### Crystals of space group Imm2 and their transverse speed of sound, Young's modulus and Poisson's ratio

The table below lists the transverse speed of sound, Young's modulus and Poisson's ratio of 10 crystals of space group Imm2, all calculated at the MACE-MPA-0 level with MACE 0.3.16.

| crystal | transverse speed of sound (km/s) | Young's modulus (GPa) | Poisson's ratio |
|---|---|---|---|
| In3SbN2 | 1.9 | 63.64 | 0.3659 |
| Al3B2Sb4As | 2.2 | 61.59 | 0.3421 |
| NbNiPt | 2.5 | 217.42 | 0.3341 |
| Al5CoPd3 | 2.7 | 126.28 | 0.3406 |
| CoNiIrSi6 | 2.7 | 124.97 | 0.3779 |
| Al3SbAs2 | 2.8 | 79.46 | 0.3053 |
| CoNi2Si4Ge2 | 2.9 | 130.74 | 0.3525 |
| Fe2CoNi2 | 3.0 | 198.39 | 0.3099 |
| TaCrN2 | 3.4 | 332.71 | 0.2926 |
| Ti3MoN2 | 3.9 | 233.39 | 0.2810 |

Taken as a whole, the table shows the transverse speed of sound increasing with the Young's modulus, albeit not in every case. Compare NbNiPt with Al3SbAs2: the Young's modulus is higher for NbNiPt (217.42 GPa, against 79.46 GPa), whereas the transverse speed of sound is lower (2.5 km/s, against 2.8 km/s). For the other crystals the mean Young's modulus is 194.84 GPa, while for the 3 that contain antimony it is 68.23 GPa. The extremes of Young's modulus are found in TaCrN2 (332.71 GPa) and Al3B2Sb4As (61.59 GPa).

The calculations leave open whether every crystal considered here can be produced, and certain of them are known only as hypothetical structures.